In GPAW, with PBE+D3(BJ), the mean nearest-neighbour distance, density and band gap were calculated for 18 crystals that contain barium, and the table reports the results.

| crystal | mean nearest-neighbour distance (Å) | density (g/cm³) | band gap (eV) |
|---|---|---|---|
| BaCl2 (fluorite) | 3.16 | 3.5 | 5.6 |
| BaCl2 (Pnma) | 3.11 | 4.0 | 5.0 |
| Ba2SnPbF8 (P4mm) | 2.37 | 5.9 | 3.4 |
| BaO (NiAs type) | 2.75 | 6.2 | 2.4 |
| BaHgCl2F2 (R-3m) | 2.42 | 4.8 | 2.3 |
| BaAgTeF (P4/nmm) | 2.78 | 6.7 | 1.6 |
| BaMg2P2 (P-3m1) | 2.74 | 3.4 | 1.1 |
| BaCuTeF (P4/nmm) | 2.66 | 6.4 | 0.9 |
| BaMg2Sb2 (P-3m1) | 3.00 | 4.5 | 0.8 |
| BaMg2Bi2 (P-3m1) | 3.06 | 6.0 | 0.7 |
| BaLiBi (P-62m) | 3.28 | 6.0 | 0.5 |
| BaGeCO (P3m1) | 2.09 | 5.6 | 0.4 |
| Ba2N (R-3m) | 2.75 | 4.7 | 0.0 |
| BaAgAs (P6_3/mmc) | 2.93 | 6.5 | 0.0 |
| Ba3Ge (P6_3/mcm) | 3.25 | 3.8 | 0.0 |
| Ba2GaAuF8 (P4mm) | 2.28 | 5.8 | 0.0 |
| BaSi2 (P6/mmm) | 2.73 | 4.4 | 0.0 |
| Ba2GaAuBr8 (P4mm) | 2.83 | 5.1 | 0.0 |

Among these crystals, BaLiBi has the largest mean nearest-neighbour distance, at 3.28 Å, while BaGeCO has the smallest, at 2.09 Å. Between the density and the mean nearest-neighbour distance, no clear relation can be seen in these results. Band gaps calculated with PBE+D3(BJ) are usually smaller than measured ones.